## Table of computed volume per atom and formation energy for crystals of space group R-3m that contain oxygen

We compute the volume per atom and formation energy of 9 crystals of space group R-3m that contain oxygen with MACE-MPA-0, using MACE 0.3.16, and collect the results in the table below. Unlike the other columns, the mean atomic mass is not a calculated result. It follows from the formula alone.

| crystal | volume per atom (Å³) | mean atomic mass (u) | formation energy (eV/atom) |
|---|---|---|---|
| SiCO4 | 13.52 | 17 | -1.7883 |
| Mg5Zn2O7 | 9.80 | 26 | -2.4338 |
| Sr3P2O8 | 13.26 | 35 | -3.0597 |
| HfTi3O8 | 9.78 | 38 | -3.1091 |
| Zr3NbO8 | 11.20 | 41 | -3.2054 |
| Zr2HfGeO8 | 10.78 | 47 | -2.9346 |
| YZnPO | 16.94 | 50 | -1.9347 |
| Hf2NO | 11.85 | 97 | -2.1125 |
| HgPtO2 | 15.53 | 107 | -0.1917 |

A higher formation energy mostly goes with a larger volume per atom in this set. Mg5Zn2O7 and Sr3P2O8 illustrate a departure: the formation energy is -2.4338 eV/atom for Mg5Zn2O7 and -3.0597 eV/atom for Sr3P2O8, but the volume per atom of Mg5Zn2O7 (9.80 Å³) is smaller than that of Sr3P2O8 (13.26 Å³). The volume per atom separates Sr3P2O8 (13.26 Å³) from HfTi3O8 (9.78 Å³), even though their formation energy nearly matches (-3.0597 eV/atom and -3.1091 eV/atom).